For 8 crystals of three elements we calculated minimum direct gap, effective electron mass and effective hole mass with LAK, using VASP, and collected the results in the table. Structural relaxation was done beforehand, with PBE. The mean atomic mass is not a result of the calculations. It follows directly from the formula.

\begin{tabular}{lrrrr}
\hline
crystal & minimum direct gap (eV) & mean atomic mass (u) & electron mass (mₑ) & hole mass (mₑ) \\
\hline
HgPb3Se4 (R-3m) & 1.0 & 142 & 0.2 & 0.575 \\
Rb2Pd3Se4 (Fddd) & 1.3 & 90 & 0.8 & 1.667 \\
Al2Ga3As5 (I-4m2) & 1.6 & 64 & 0.1 & 0.198 \\
AlIn5P6 (P-4m2) & 1.7 & 66 & 0.1 & 0.252 \\
Ga7As2P5 (R3m) & 1.9 & 57 & 0.2 & 0.230 \\
Ca2PbBr6 (P-3m1) & 4.0 & 85 & 0.8 & 0.975 \\
Sc3InO6 (Cm) & 4.4 & 35 & 0.6 & 2.721 \\
Sr3Hf2O7 (I4/mmm) & 4.7 & 61 & 0.5 & 1.436 \\
\hline
\end{tabular}

The effective electron mass and the effective hole mass tend to rise together: a larger effective electron mass usually comes with a larger effective hole mass. The tendency does not hold for Ca2PbBr6 and Sc3InO6. The effective electron mass of Ca2PbBr6 is larger, at 0.8 mₑ against 0.6 mₑ, but its effective hole mass is smaller: 0.975 mₑ against 2.721 mₑ.